### Computed values of band gaps for crystals of space group P3m1

Calculations with HSE06+D3(BJ) in VASP yield the band gaps of 9 crystals of space group P3m1, which the table collects. Before these calculations, the structures were relaxed with PBE+D3(BJ). Mean atomic masses are given by the formula of each crystal and are not calculated results.

| crystal | band gap (eV) | mean atomic mass (u) |
|---|---|---|
| AuBiS2 | 0.0 | 118 |
| Ga3InTe2Se2 | 0.6 | 92 |
| Ga3InTeSe3 | 0.6 | 86 |
| GaIn3TeSe3 | 0.7 | 97 |
| Ga3InTe4 | 0.8 | 104 |
| AlIn3TeSe3 | 0.9 | 92 |
| Al4TeSeS2 | 1.0 | 47 |
| GaInSe2 | 1.1 | 86 |
| Sn2SeS3 | 1.3 | 69 |

With 1.3 eV, Sn2SeS3 has the largest band gap of all, while the band gap of AuBiS2, 0.0 eV, is the smallest in the table. Crystals with a higher mean atomic mass tend to have a smaller band gap, though not without exception. The tendency does not hold for Ga3InTe4 and Ga3InTe2Se2. Although Ga3InTe4 has a higher mean atomic mass (104 u, compared with 92 u), its band gap is larger: 0.8 eV against 0.6 eV. The tendency also fails for AlIn3TeSe3 and Ga3InTeSe3. Of the two, AlIn3TeSe3 has the higher mean atomic mass, at 92 u against 86 u, while its band gap (0.9 eV) is larger than that of Ga3InTeSe3 (0.6 eV).